This table contains 10 crystals of space group R3m. Their density and formation energy were computed with PBE+D3 in CP2K 2026.2.

| crystal | density (g/cm³) | formation energy (eV/atom) |
|---|---|---|
| GaInO2 | 5.805 | -1.21 |
| GaBSbAs | 5.505 | 0.06 |
| Si4PbC5 | 5.293 | 0.26 |
| AlInSbAs | 4.792 | -0.18 |
| Al2Ga3Sb3As2 | 4.788 | -0.26 |
| Al2In3As4P | 4.651 | -0.34 |
| Ga2AsP | 4.630 | -0.41 |
| GeSiC2 | 4.398 | 0.31 |
| GaAlAs2 | 4.390 | -0.43 |
| Al5B2As5P2 | 3.551 | -0.25 |

No clear relation between the formation energy and the density is apparent in this table. The 3 crystals that contain phosphorus have a mean density of 4.277 g/cm³, against 4.996 g/cm³ for the remaining ones.